The surface energy and mean nearest-neighbour distance given below for 14 films with (110) faces come from calculations with SevenNet-0 in SevenNet.

```
crystal        crystal structure    film  surface energy (J/m²)  mean nearest-neighbour distance (Å)
ZnBeO2(110)                I-42d   9.1 Å                    1.0                                 1.70
GeO2(110)                  I-42d   9.0 Å                    1.3                                 1.73
FeN(110)             zinc blende  10.3 Å                    1.1                                 1.79
Nb6C5(110)                  C2/m  13.6 Å                    2.3                                 2.14
AgGaS2(110)                I-42d  10.0 Å                    0.4                                 2.33
TiRhAs(110)         half-Heusler   4.1 Å                    1.2                                 2.38
TaCo2Mo(110)                Pmmm   4.3 Å                    1.8                                 2.42
CoNi(110)                 P4/mmm   8.6 Å                    2.1                                 2.45
AlNiCu2(110)               F-43m   8.1 Å                    1.4                                 2.45
WSiGe(110)                  I4mm   9.2 Å                    0.9                                 2.54
ScPdSb(110)         half-Heusler  11.1 Å                    0.9                                 2.69
Nb(110)                      bcc   7.0 Å                    2.5                                 2.82
ScAlCdAg(110)              F-43m   7.0 Å                    0.9                                 2.87
KNaSe(110)          half-Heusler  12.9 Å                    0.2                                 3.06
```

At one end of the range sits Nb(110), whose surface energy is 2.5 J/m², and at the other end sits KNaSe(110), with 0.2 J/m². We see no clear connection between the surface energy and the mean nearest-neighbour distance among these crystals.